MACE was used with MACE-MPA-0+D3(BJ) to calculate density and volume per atom. The calculations cover 12 crystals of space group P4/mmm that contain oxygen. The table below gives the results. Unlike the other values, the mean atomic mass requires no calculation. The formula determines it.

```json
[
  {"crystal": "BaTiSO2", "density (g/cm³)": 5.2, "volume per atom (Å³)": 15.993, "mean atomic mass (u)": 50},
  {"crystal": "SrZr2PbO6", "density (g/cm³)": 6.5, "volume per atom (Å³)": 14.601, "mean atomic mass (u)": 57},
  {"crystal": "RbZr2BiO6", "density (g/cm³)": 6.6, "volume per atom (Å³)": 14.521, "mean atomic mass (u)": 57},
  {"crystal": "La2ZnPbO6", "density (g/cm³)": 7.8, "volume per atom (Å³)": 13.817, "mean atomic mass (u)": 65},
  {"crystal": "NaLaHf2O6", "density (g/cm³)": 7.5, "volume per atom (Å³)": 13.634, "mean atomic mass (u)": 61},
  {"crystal": "Ba2TiSnO6", "density (g/cm³)": 6.6, "volume per atom (Å³)": 13.567, "mean atomic mass (u)": 54},
  {"crystal": "Sr2ScNbO6", "density (g/cm³)": 5.0, "volume per atom (Å³)": 13.564, "mean atomic mass (u)": 41},
  {"crystal": "SrCaSn2O6", "density (g/cm³)": 5.7, "volume per atom (Å³)": 13.422, "mean atomic mass (u)": 46},
  {"crystal": "Ca2ScNbO6", "density (g/cm³)": 4.0, "volume per atom (Å³)": 13.053, "mean atomic mass (u)": 31},
  {"crystal": "Ca2ZrTiO6", "density (g/cm³)": 4.0, "volume per atom (Å³)": 12.933, "mean atomic mass (u)": 32},
  {"crystal": "KScSn2O6", "density (g/cm³)": 5.4, "volume per atom (Å³)": 12.919, "mean atomic mass (u)": 42},
  {"crystal": "Ca2TiSiO6", "density (g/cm³)": 4.0, "volume per atom (Å³)": 10.401, "mean atomic mass (u)": 25}
]
```

Of all crystals in the table, BaTiSO2 has the largest volume per atom, with 15.993 Å³. Ca2TiSiO6 has the smallest, with 10.401 Å³. The mean atomic mass and the volume per atom mostly rise together. Where the mean atomic mass is higher, the volume per atom is usually larger too. The tendency does not hold for every pair. For NaLaHf2O6, the mean atomic mass is higher than for BaTiSO2 (61 u and 50 u), but the volume per atom is smaller (13.634 Å³ and 15.993 Å³). The comparison of La2ZnPbO6 with SrZr2PbO6 gives another exception. La2ZnPbO6 reaches the higher mean atomic mass of the two, with 65 u for La2ZnPbO6 and 57 u for SrZr2PbO6. For volume per atom, the value of La2ZnPbO6 is smaller, with 13.817 Å³ for La2ZnPbO6 and 14.601 Å³ for SrZr2PbO6.